This table holds 6 crystals of space group P-6. The minimum optical phonon frequency, mean nearest-neighbour distance, band gap and bulk modulus shown for each were calculated with r2SCAN in the unnamed plane-wave code.

| crystal | min. optical phonon at Γ (cm⁻¹) | mean nearest-neighbour distance (Å) | band gap (eV) | bulk modulus (GPa) |
|---|---|---|---|---|
| Hf3Sn3N8 | 53 | 2.0340 | 1.581 | 128 |
| Hf3Si3N8 | -50 | 1.8246 | 2.783 | 171 |
| Ta2VN3 | 153 | 2.0491 | 0.000 | 299 |
| Ta2MoN3 | 141 | 2.0646 | 0.000 | 311 |
| Ta2NbN3 | 151 | 2.0787 | 0.000 | 313 |
| Ta2WN3 | 138 | 2.0690 | 0.000 | 330 |

As a rule, where the bulk modulus is higher, the mean nearest-neighbour distance is larger too. Compare Hf3Si3N8 with Hf3Sn3N8: with bulk modulus values of 171 GPa and 128 GPa, the bulk modulus of Hf3Si3N8 is higher. Its mean nearest-neighbour distance, however, is smaller, at 1.8246 Å against 2.0340 Å. The highest bulk modulus in the table belongs to Ta2WN3 (330 GPa), the lowest to Hf3Sn3N8 (128 GPa).

Imaginary phonon frequencies appear in the table as negative values. Whenever one turns up, we can conclude that the structure is not stable in this form.